**Table of band gaps for crystals that contain germanium**

I calculated the band gaps of 8 crystals that contain germanium with revPBE+D3(BJ), using CP2K, and collected the results in the table below. The geometries were relaxed with r2SCAN in a separate step before I ran these calculations. Note on the mean atomic mass: it is derived from the formula, not from the calculations. Measured band gaps are usually larger than those calculated with revPBE+D3(BJ).

| crystal | structure | band gap (eV) | mean atomic mass (u) |
|---|---|---|---|
| Si5GeN8 | Cc | 4.464 | 23 |
| Si2GeC5 | Cm | 1.301 | 24 |
| Zn4SiGe3N8 | P1 | 2.151 | 39 |
| ZnGeN2 | Ima2 | 0.000 | 42 |
| SiGe2Sn3N8 | Pm | 1.203 | 46 |
| Ba3Al3Si2Ge | R32 | 0.000 | 69 |
| Ba3Al3SiGe2 | R32 | 0.000 | 74 |
| BaAlGe | P-6m2 | 0.000 | 79 |

Crystals with a larger band gap mostly have a lower mean atomic mass. Zn4SiGe3N8 has a larger band gap than Si2GeC5 (2.151 eV against 1.301 eV), yet its mean atomic mass is higher (39 u against 24 u). Of the crystals in the table, 3 contain aluminium. Their mean band gap is 0.000 eV, while the others average 1.824 eV.